Calculations with r2SCAN in the unnamed code gave the volume per atom, basal-plane Drude plasma energy, c-axis product of resistivity and mean free path and band gap of 9 crystals of space group R-3m that contain scandium. The table shows the results.

| crystal | volume per atom (Å³) | basal-plane Drude plasma energy (eV) | c-axis product of resistivity and mean free path (×10⁻¹⁶ Ω m²) | band gap (eV) |
|---|---|---|---|---|
| ScHfN2 | 11.467 | 6.75 | 10.26 | 0.00 |
| ScZrN2 | 11.708 | 6.62 | 10.64 | 0.00 |
| ScTiN2 | 10.297 | 5.77 | 9.87 | 0.00 |
| Sc2AsS | 19.128 | 4.88 | 13.55 | 0.00 |
| Sc2AsTe | 22.936 | 4.21 | 37.25 | 0.00 |
| Sc2AsO | 15.420 | 3.89 | 12.45 | 0.00 |
| Sc3N2 | 14.251 | 3.37 | 66.75 | 0.00 |
| Sc | 24.955 | 3.18 | 7.00 | 0.00 |
| Sc2GeSe | 20.902 | 2.52 | 52.19 | 0.00 |

Of all crystals here, Sc has the largest volume per atom, with 24.955 Å³. At the other end is ScTiN2, with 10.297 Å³. The basal-plane Drude plasma energy tends to fall as the volume per atom rises. When the volume per atom is larger, the basal-plane Drude plasma energy is mostly lower. Sc2AsS and Sc3N2 break the pattern. The volume per atom is 19.128 Å³ for Sc2AsS and 14.251 Å³ for Sc3N2. The basal-plane Drude plasma energy is 4.88 eV for Sc2AsS and 3.37 eV for Sc3N2, so that of Sc2AsS is higher.